## Results for crystals that contain lanthanum: band gaps

The table lists the band gaps of 8 crystals that contain lanthanum, as calculated at the G0W0@PBE level with VASP. The calculations were based on structures relaxed in advance with r2SCAN. The mean atomic mass is not a result of the calculations but follows directly from the chemical formula.

| crystal | structure | band gap (eV) | mean atomic mass (u) |
|---|---|---|---|
| KLaTi2O6 | Fm-3m | 3.151 | 37 |
| Na2LaYO4 | C2/m | 5.588 | 42 |
| LaAlO3 | cubic perovskite | 4.736 | 43 |
| La2ScAlO6 | R-3 | 7.278 | 45 |
| LaScO3 | P3m1 | 5.373 | 46 |
| La2AlInO6 | R-3 | 5.980 | 52 |
| LaAlPbO4 | I4mm | 4.254 | 62 |
| LaCuTeO | P4/nmm | 2.413 | 87 |

The band gap ranges from 2.413 eV for LaCuTeO to 7.278 eV for La2ScAlO6. For the crystals listed, the band gap does not follow the mean atomic mass in any evident way.